For 15 crystals that contain tungsten, the electron mean free path at 300 K, Fermi velocity, volume per atom and formation energy were obtained from r2SCAN calculations carried out in the unnamed code, and the results are compiled below.

```
crystal          electron mean free path at 300 K (nm)  mean Fermi velocity (×10⁵ m/s)  volume per atom (Å³)  formation energy (eV/atom)
Ta2W (P-3m1)                                       5.8                            4.76                  17.2                      -0.055
TaW (CsCl type)                                   10.7                            6.95                  16.8                      -0.097
Ti2AlW (P4/mmm)                                    5.7                            4.19                  16.1                      -0.304
TiW3 (P4/mmm)                                     10.9                            5.92                  15.8                      -0.025
WMo (CsCl type)                                   14.6                            6.58                  15.8                      -0.011
TiTaRuW (F-43m)                                   13.0                            4.75                  15.5                      -0.118
TiIrWMo (F-43m)                                    2.6                            3.76                  15.2                      -0.356
Ti2CuW (P4/mmm)                                    3.1                            3.42                  15.2                      -0.056
TiAlIrW (F-43m)                                    2.4                            3.21                  14.7                      -0.393
Ti2NiW (P4/mmm)                                    4.0                            3.54                  14.7                      -0.191
V3W (P4/mmm)                                       3.1                            4.02                  13.9                      -0.039
TaWC (R3m)                                         5.1                            5.36                  13.1                      -0.272
WMoN (R3m)                                         3.5                            4.00                  12.0                      -0.225
AlWC2 (P-6m2)                                     16.6                            8.27                  11.5                       0.081
TaWN2 (Imm2)                                       4.4                            5.54                  10.5                      -0.766
```

In most cases, the Fermi velocity is higher where the electron mean free path at 300 K is longer. An exception is provided by TiTaRuW and TaWN2: TiTaRuW has the longer electron mean free path at 300 K (13.0 nm against 4.4 nm), yet its Fermi velocity is lower (4.75 ×10⁵ m/s against 5.54 ×10⁵ m/s). The electron mean free paths at 300 K range from 2.4 nm for TiAlIrW to 16.6 nm for AlWC2.